For 7 point defects in crystals that contain germanium the table gives defect formation energy and maximum gap near the Fermi level, each value calculated at the PBEsol level with VASP.

| crystal | crystal structure | defect | defect formation energy (eV) | max. gap near the Fermi level (eV) |
|---|---|---|---|---|
| SiGe | P6_3/mmc | Ge-on-Si antisite, cell of 32 atoms | 0.050 | 0.237 |
| ZrHfGe2O8 | I-4 | Zr-on-Ge antisite (site 1 of 2), cell of 24 atoms | −4.609 | 4.136 |
| Ge3TeSeS | P3m1 | Se vacancy, cell of 23 atoms | 2.111 | 0.304 |
| Na3AlGeSe | Ima2 | Na vacancy (6-fold site), cell of 23 atoms | 1.114 | 0.400 |
| Cd4SiGeO8 | P2/m | Ge interstitial, cell of 29 atoms | 4.967 | 1.135 |
| MgGeN2 | R-3m | N vacancy, cell of 27 atoms | 3.670 | 1.440 |
| Zn4Si3GeN8 | P1 | N vacancy (site 2 of 8), cell of 31 atoms | 4.131 | 1.731 |

The Zr-on-Ge antisite in ZrHfGe2O8 comes out with the largest maximum gap near the Fermi level in the table, 4.136 eV, while the Ge-on-Si antisite in SiGe has the smallest, 0.237 eV. As far as this table goes, the maximum gap near the Fermi level and the defect formation energy have no clear connection. All the defects are neutral, with energies taken for atoms exchanged with the pure elements.